Volume per atom, density and electronic permittivity across crystals of space group Cm

The table below covers 9 crystals of space group Cm. The volume per atom, density and electronic permittivity in it were calculated with r2SCAN, using the unnamed code.

| crystal | volume per atom (Å³) | density (g/cm³) | electronic relative permittivity |
|---|---|---|---|
| ZrHfGe2O8 | 12.63 | 5.947 | 3.8 |
| CuAg2Se3C3N3 | 23.34 | 3.523 | 3.8 |
| ScGaO3 | 11.24 | 4.809 | 4.1 |
| LaY3O6 | 14.28 | 5.833 | 4.2 |
| MgCd5S6 | 24.90 | 4.327 | 5.1 |
| La4C4S3O | 21.80 | 4.544 | 5.3 |
| Zn2AlAgSeS3 | 21.14 | 4.327 | 5.6 |
| Sc3AlBN5 | 10.49 | 3.842 | 7.3 |
| Y2ScGaN4 | 12.81 | 5.647 | 8.2 |

The 3 crystals that contain scandium have a mean electronic permittivity of 6.5, and the rest have one of 4.6. Knowing the electronic permittivity of a crystal in this table doesn't really tell you much about its volume per atom.